## Computed maximum zone-centre phonon frequency without LO shift, shear modulus and minimum optical phonon frequency for a set of crystals of space group Pmm2

Using PET-MAD-S 1.6 calculations run in UPET, the maximum zone-centre phonon frequency without LO shift, shear modulus and minimum optical phonon frequency were determined for 19 crystals of space group Pmm2. The results are shown below.

```
crystal,"max. phonon at Γ, no LO shift (cm⁻¹)",shear modulus (GPa),min. optical phonon at Γ (cm⁻¹)
VWC2,618.9,228,227.4
TaMoN2,556.9,139,134.3
VPtIrRe,239.4,134,93.0
TaWMo2P4,438.6,121,113.8
Al2B4AsP5,754.8,90,95.5
Ta2SiC,548.9,83,109.7
TiTaSi2,436.2,75,134.3
ZrWS2,389.6,70,96.0
In2B2AsP3,648.5,51,68.5
AlGa3SbAs3,369.2,38,61.7
Ag2AuPd,172.5,34,60.9
NaLaAl2Ge2,393.4,34,52.0
GaCuSeS,317.0,32,74.0
InCuAg2,177.3,28,63.8
AlGaBiSb,311.5,26,50.8
GaInBiAs,216.1,24,49.8
In4Sb3P,289.4,22,42.7
KYPt2As2,242.8,20,43.5
Pb5C3,488.2,19,15.6
```

The two ends of the range in shear modulus are marked by VWC2, with 228 GPa, and by Pb5C3, with 19 GPa. The minimum optical phonon frequency and the shear modulus broadly rise together. Where the minimum optical phonon frequency is higher, the shear modulus is usually higher too. The trend does not hold for every pair. For TiTaSi2 the minimum optical phonon frequency is 134.3 cm⁻¹, higher than the 93.0 cm⁻¹ of VPtIrRe, but the shear modulus of TiTaSi2 is 75 GPa, which is lower than the 134 GPa found for VPtIrRe. For the 3 crystals that contain tungsten, the shear modulus averages 140 GPa. The remaining entries average 53 GPa.